For 10 crystals that contain iron, we calculated the formation energy and net spin moment per atom with PBEsol, using Quantum ESPRESSO 7.5, and collect the results in the following table. No calculation is needed for the mean atomic mass, which follows from the formula.

<table>
<tr><th>crystal</th><th>formation energy (eV/atom)</th><th>mean atomic mass (u)</th><th>net moment per atom (μB)</th></tr>
<tr><td>Mg3FeF8 (Cmmm)</td><td>-3.11</td><td>23.40</td><td>0.3</td></tr>
<tr><td>AlFe4GeO8 (F-43m)</td><td>-1.58</td><td>32.21</td><td>1.2</td></tr>
<tr><td>NbFeO4 (Cmmm)</td><td>-2.08</td><td>35.46</td><td>0.8</td></tr>
<tr><td>Fe15Co (Pm-3m)</td><td>0.00</td><td>56.04</td><td>2.2</td></tr>
<tr><td>Fe6CoNi (P4/mmm)</td><td>0.00</td><td>56.59</td><td>2.2</td></tr>
<tr><td>Fe2CoNi (Imm2)</td><td>0.05</td><td>57.33</td><td>1.7</td></tr>
<tr><td>Mn3Zn4Fe (P4/mmm)</td><td>0.06</td><td>60.27</td><td>1.3</td></tr>
<tr><td>FeGe (P6/mmm)</td><td>-0.18</td><td>64.24</td><td>0.7</td></tr>
<tr><td>Fe2Pd (C2/c)</td><td>0.06</td><td>72.70</td><td>1.9</td></tr>
<tr><td>Fe2Co2NiPt (P4mm)</td><td>0.00</td><td>80.55</td><td>1.6</td></tr>
</table>

In most cases, a larger net spin moment per atom goes together with a higher formation energy. Fe15Co is an exception to this trend: its net spin moment per atom is larger than that of Mn3Zn4Fe (2.2 μB against 1.3 μB), yet its formation energy is lower (0.00 eV/atom against 0.06 eV/atom). Averaged over the 4 crystals that contain cobalt, the net spin moment per atom is 1.9 μB. For the others, the mean is 1.0 μB.